This screening covered 16 crystals of four elements. Their band gap and formation energy were computed with PW91 in GPAW 26.7.0 and are collected in the table.

```
crystal,structure,band gap (eV),formation energy (eV/atom)
KScHf2O6,Pmm2,3.619,-3.1035
ScTaGe2O6,Fm-3m,1.610,-2.0250
AlGaCu2O4,P-3m1,1.154,-1.7069
Na2ScTe2F,Cmmm,0.273,-1.5527
ZrHfCN,P3m1,0.000,-1.2433
ScAlGaN3,P3m1,1.403,-1.0167
LiNiIO6,P312,1.122,-0.6426
HfTl2As2S6,P-3,1.588,-0.6400
Hf2TiNbSi8,Pmm2,0.000,-0.4829
Al2Ga4As5P,Cm,0.728,-0.4221
Al4Sb2AsP,Pm,0.752,-0.3735
CdHgTeSe,Pmm2,0.000,-0.3708
AlGaInAs3,Imm2,0.276,-0.3612
ZnHg2SeS2,P3m1,0.000,-0.3541
NiPtRuSi6,P3m1,0.000,-0.3311
FeNiAuPt,Pmmm,0.000,-0.0171
```

Where the formation energy is higher, the band gap is usually smaller. The trend has exceptions. Al4Sb2AsP has a higher formation energy than ZrHfCN (-0.3735 eV/atom against -1.2433 eV/atom), yet its band gap, 0.752 eV, is larger than that of ZrHfCN, 0.000 eV.